## Calculated density and density of states near the Fermi level of crystals of space group Amm2

Here the density and density of states near the Fermi level of 9 crystals of space group Amm2 are shown. Each value was calculated in VASP 6.6.1, with PBEsol as the method.

```
crystal     density (g/cm³)  DOS within 0.2 eV of the Fermi level (states/eV per atom)
La2Ga4NiPd            7.513                                                      0.667
VWN2                 11.764                                                      0.477
YTaPt2               14.634                                                      0.588
Ni2Pd4Ge3            10.188                                                      0.334
Ta3Nb2N5             12.450                                                      0.066
CuAuPt4Sn2           16.444                                                      0.360
Mn5Ir2Mo             13.096                                                      1.134
Al5Ru                 4.370                                                      0.376
Mn2CrNi3P3            7.197                                                      0.728
```

The density does not follow the density of states near the Fermi level in any clear way for the crystals listed here. For the 3 crystals that contain nickel, the density averages 8.299 g/cm³. The remaining crystals average 12.126 g/cm³. Of all crystals in the table, CuAuPt4Sn2 has the highest density, 16.444 g/cm³, while Al5Ru has the lowest density, 4.370 g/cm³.